The change in volume per atom and distance to the site's neighbours given here for 9 point defects in crystals that contain nitrogen are results of PET-MAD-S 1.6 calculations run in UPET.

```
crystal      crystal structure    defect  change in volume (%)  mean distance to neighbours (Å)
Ga2PN                     P3m1  12.5% Si                -1.070                            1.790
Al2Ga4PN5                 P3m1     20% O                 1.211                            1.958
Al2InN3                 Cmc2_1   16.7% O                 0.161                            1.982
HfTi2N3                   Immm   6.67% C                 0.479                            2.159
TaNbN2                   P-6m2     25% V                -2.086                            2.167
Nb2CN                     R-3m  12.5% Ti                -1.466                            2.187
Ti6CN5                    C2/m     20% O                 0.211                            2.195
TaMoCN                    P3m1     25% O                 0.529                            2.285
Al4Ga3As4N3               Imm2  12.5% Si                -0.231                            2.383
```

Al4Ga3As4N3 with 12.5% Si has the largest distance to the site's neighbours in the set, 2.383 Å, while Ga2PN with 12.5% Si has the smallest distance to the site's neighbours, 1.790 Å. The table shows no clear relation between the change in volume per atom and the distance to the site's neighbours.